Films that contain gallium, with calculated mean nearest-neighbour distance, electron affinity and minimum direct gap

Calculations with PBEsol in the unnamed plane-wave code gave the mean nearest-neighbour distance, electron affinity and minimum direct gap of 7 films that contain gallium, which are collected in the table.

<table>
<tr><th>crystal</th><th>crystal structure</th><th>film</th><th>mean nearest-neighbour distance (Å)</th><th>electron affinity (eV)</th><th>minimum direct gap (eV)</th></tr>
<tr><td>Al2Ga2InSb5(11-20)</td><td>R3m</td><td>4.4 Å</td><td>2.630</td><td>3.79</td><td>1.346</td></tr>
<tr><td>AlGa2N3(100)</td><td>Imm2</td><td>7.9 Å</td><td>1.868</td><td>3.91</td><td>1.942</td></tr>
<tr><td>GaIn5N6(10-10)</td><td>P31m</td><td>15.6 Å</td><td>2.053</td><td>4.99</td><td>0.345</td></tr>
<tr><td>GaInBiAs(11-20)</td><td>R3m</td><td>13.2 Å</td><td>2.562</td><td>4.11</td><td>0.278</td></tr>
<tr><td>GaCl2(001)</td><td>Pnna</td><td>14.2 Å</td><td>2.312</td><td>3.44</td><td>3.574</td></tr>
<tr><td>Ga3Bi2P(100)</td><td>Imm2</td><td>8.5 Å</td><td>2.474</td><td>3.87</td><td>0.692</td></tr>
<tr><td>Al4GaSb5(11-20)</td><td>R3m</td><td>4.3 Å</td><td>2.613</td><td>3.79</td><td>1.439</td></tr>
</table>

Of all entries, GaCl2(001) has the largest minimum direct gap (3.574 eV) and GaInBiAs(11-20) the smallest (0.278 eV). As a tendency, the crystals whose minimum direct gap is larger show a smaller electron affinity. Against the tendency, AlGa2N3(100) shows a larger minimum direct gap than Al2Ga2InSb5(11-20) (1.942 eV against 1.346 eV) together with a larger electron affinity (3.91 eV against 3.79 eV). For the 3 entries that contain indium, the mean minimum direct gap comes to 0.656 eV. The rest of the table averages 1.912 eV.